**Effective hole masses across a set of crystals that contain lanthanum**

Using the unnamed code with r2SCAN, the effective hole masses were calculated for 12 crystals that contain lanthanum, and the results are collected in the table below. Unlike the other columns, the mean atomic mass was not calculated in the runs but simply worked out from the formula.

```
crystal       structure  hole mass (mₑ)  mean atomic mass (u)
Cs3La3Si2Br4         Cc           1.812                 99.27
La2GaAg3O6         C2/m           1.548                 63.93
LaTaO4             Pbca           0.914                 63.98
LaY3Al4O12        Im-3m           0.797                 35.28
LaTeF            P6_3mc           0.921                 95.17
LaLuNb2S8           I-4           0.961                 63.01
Cs3La2LuS6         C2/m           0.760                 86.99
LaScTa2S8            Cm           3.541                 66.85
LaYAl2O6         P4/mmm           1.278                 37.78
LaLu3Al4O12       Im-3m           0.785                 48.19
LaScAl2O6           R32           1.019                 33.38
LaSc2S4Br        P4/mmm           0.624                 54.62
```

LaScTa2S8 has the largest effective hole mass in the table (3.541 mₑ), while the smallest effective hole mass belongs to LaSc2S4Br (0.624 mₑ). The effective hole mass and the mean atomic mass do not seem to be related in any clear way for these crystals. With 0.914 mₑ and 0.921 mₑ, LaTaO4 and LaTeF are very close in effective hole mass. Their mean atomic mass, however, is 63.98 u for LaTaO4 and 95.17 u for LaTeF.